## Films with (001) faces that contain yttrium, calculated work function, mean nearest-neighbour distance and density of states near the Fermi level

For 8 films with (001) faces that contain yttrium, work function, mean nearest-neighbour distance and density of states near the Fermi level were calculated with r2SCAN using the unnamed plane-wave code. The results are tabulated below.

```
crystal	crystal structure	film	work function (eV)	mean nearest-neighbour distance (Å)	DOS within 0.2 eV of the Fermi level (states/eV per atom)
Y(001)	fcc	19.9 Å	2.688	3.54	1.9
Y4AlNi3(001)	–	11 Å, Al at the surface	3.476	2.63	0.9
Y4CrNi3(001)	–	11 Å, Cr at the surface	3.223	2.69	0.8
Y5AuTe4(001)	I4/m	9.1 Å	3.179	2.93	0.6
YNi(001)	–	11 Å, Ni at the surface	3.098	2.60	0.6
YGe3(001)	Cmcm	3.9 Å	4.406	2.57	0.4
Y4ScAs5(001)	I4/m	8.5 Å	3.827	2.81	0.0
YP(001)	rock salt	11.2 Å	3.910	2.80	0.0
```

The work function and the density of states near the Fermi level largely run against each other: a larger work function usually comes with a lower density of states near the Fermi level. Against this tendency, Y4AlNi3(001) has a larger work function than YNi(001) (3.476 eV against 3.098 eV) and still a higher density of states near the Fermi level (0.9 states/eV per atom against 0.6 states/eV per atom).